**Crystals of space group Pm-3m: calculated mean nearest-neighbour distance and effective hole mass**

The table below lists the mean nearest-neighbour distance and effective hole mass of 10 crystals of space group Pm-3m. All values were calculated with r2SCAN in GPAW 26.7.0.

| crystal | mean nearest-neighbour distance (Å) | hole mass (mₑ) |
|---|---|---|
| Ca3ZnO4 | 2.3454 | 1.08 |
| Li4BrCl3 | 2.6107 | 1.10 |
| Li12BiSb3 | 2.8467 | 0.28 |
| Na4Br3F | 2.8712 | 1.45 |
| Li12Bi3Sb | 2.8816 | 0.25 |
| Ca3MgSe4 | 2.9228 | 0.40 |
| Na4Br3Cl | 2.9360 | 1.11 |
| CsRb3H4 | 3.0580 | 0.86 |
| Ca3AsI3 | 3.1173 | 0.39 |
| Cs3RbH4 | 3.1523 | 0.69 |

Knowing the mean nearest-neighbour distance of a crystal in this set tells one little about its effective hole mass. The mean nearest-neighbour distance hardly distinguishes Li12BiSb3 (2.8467 Å) from Na4Br3F (2.8712 Å), but the effective hole mass does: 0.28 mₑ against 1.45 mₑ. At the two ends of the range in mean nearest-neighbour distance are Cs3RbH4, with 3.1523 Å, and Ca3ZnO4, with 2.3454 Å.